## Results for films that contain magnesium: minimum direct gap and ionisation energy

Here are the minimum direct gap and ionisation energy I got for 18 films that contain magnesium. All values were calculated in the unnamed plane-wave code with r2SCAN.

| crystal | crystal structure | film | minimum direct gap (eV) | ionisation energy (eV) |
|---|---|---|---|---|
| Mg2As2O7(110) | C2/m | 15.5 Å | 4.341 | 8.0 |
| MgTiO3(0001) | R-3 | 18.5 Å | 4.030 | 6.0 |
| MgO(110) | – | 10 Å, Mg at the surface | 2.690 | 4.8 |
| Mg2V2O7(110) | C2/m | 10.1 Å | 3.243 | 7.8 |
| Mg2ZnSe2S(100) | Cmc2_1 | 12.3 Å | 3.253 | 6.3 |
| Mg3ZnO4(11-20) | R-3m | 6.0 Å | 2.018 | 5.0 |
| Mg2TaN3(010) | C2/m | 13.9 Å | 0.567 | 4.7 |
| Mg2Ge(110) | antifluorite | 13.5 Å | 0.767 | 4.0 |
| MgGeO3(10-11) | R-3 | 12.3 Å | 3.194 | 6.2 |
| SrMg2As2(11-20) | P-3m1 | 17.6 Å | 1.798 | 4.4 |
| Mg2ZnCd2S5(100) | Imm2 | 4.0 Å | 3.008 | 6.3 |
| Mg3Zn2O5(010) | Immm | 8.6 Å | 3.107 | 5.3 |
| MgZn2N2(11-20) | P-3m1 | 6.6 Å | 1.148 | 4.6 |
| MgTaNbO6(100) | P-42_1m | 4.7 Å | 3.597 | 8.3 |
| Mg2InCuS4(100) | I-42m | 11.2 Å | 1.641 | 5.1 |
| Mg2Zn2HgSe5(100) | I-4m2 | 8.3 Å | 1.734 | 5.7 |
| MgZn3Cd2O6(10-10) | P31m | 10.2 Å | 1.506 | 5.9 |
| MgSiO3(001) | C2/m | 11.1 Å | 3.397 | 6.3 |

Crystals with a higher ionisation energy mostly had a larger minimum direct gap as well. This did not hold for MgZn3Cd2O6(10-10) compared with MgO(110). With a higher ionisation energy of 5.9 eV against 4.8 eV, MgZn3Cd2O6(10-10) still had a smaller minimum direct gap, 1.506 eV against 2.690 eV.

The 10 crystals that contain oxygen had a mean minimum direct gap of 3.112 eV, against 1.740 eV for the rest. Of all the crystals in the table, Mg2As2O7(110) came out with the largest minimum direct gap, 4.341 eV, while Mg2TaN3(010) came out with the smallest minimum direct gap, 0.567 eV.